### Mean nearest-neighbour distance, density of states near the Fermi level and density of crystals of space group Cm: calculated values

Calculations with r2SCAN in the unnamed code were made for 10 crystals of space group Cm, and the mean nearest-neighbour distance, density of states near the Fermi level and density obtained from them are listed below.

```
crystal,mean nearest-neighbour distance (Å),DOS within 0.2 eV of the Fermi level (states/eV per atom),density (g/cm³)
Ti5Nb,2.7460,1.11,5.3
W2MoSi5Ge,2.5878,0.07,9.1
TiTaN2,1.9855,0.55,8.5
SiSnPb8,2.8680,0.21,7.7
Zn2CdTe2O,2.2538,0.04,6.1
Ta3CN2,2.2268,0.46,14.7
Ga3Sn,2.5545,0.24,6.2
W3Mo2N5,2.1443,0.50,13.3
AlGa3AsN3,2.0079,0.03,5.4
NbN,2.0882,0.32,7.4
```

Of all the crystals listed, SiSnPb8 had the largest mean nearest-neighbour distance and TiTaN2 the smallest. The values of the mean nearest-neighbour distance were scattered without a clear pattern when set against the density.

It should be kept in mind that some of these crystals existed only on paper, and calculations of this kind did not establish whether each could be made.